### Ionisation energy, band gap, mean nearest-neighbour distance and electron affinity in a set of sheets that contain sulfur

I calculated the ionisation energy, band gap, mean nearest-neighbour distance and electron affinity of 6 sheets that contain sulfur with PBE in CP2K and list the results in the table below.

```
crystal     ionisation energy (eV)  band gap (eV)  mean nearest-neighbour distance (Å)  electron affinity (eV)
W3MoSe2S6                      5.6          1.685                               2.4344                     3.9
Cu2MoS4                        5.6          1.231                               2.2698                     4.4
HfS3                           6.1          1.221                               2.3410                     4.9
VReS4                          5.6          1.112                               2.3601                     4.5
Bi4Sb2S9                       6.3          0.739                               2.7569                     5.6
Sn4TeSe4S3                     6.1          0.686                               2.7053                     5.4
```

W3MoSe2S6 shows the largest band gap in the table, 1.685 eV, while Sn4TeSe4S3 shows the smallest, 0.686 eV. Across the table, the band gap and the electron affinity broadly move in opposite directions. Compare HfS3 and VReS4. The band gap of HfS3 is larger (1.221 eV against 1.112 eV), but its electron affinity is larger (4.9 eV against 4.5 eV), contrary to the tendency.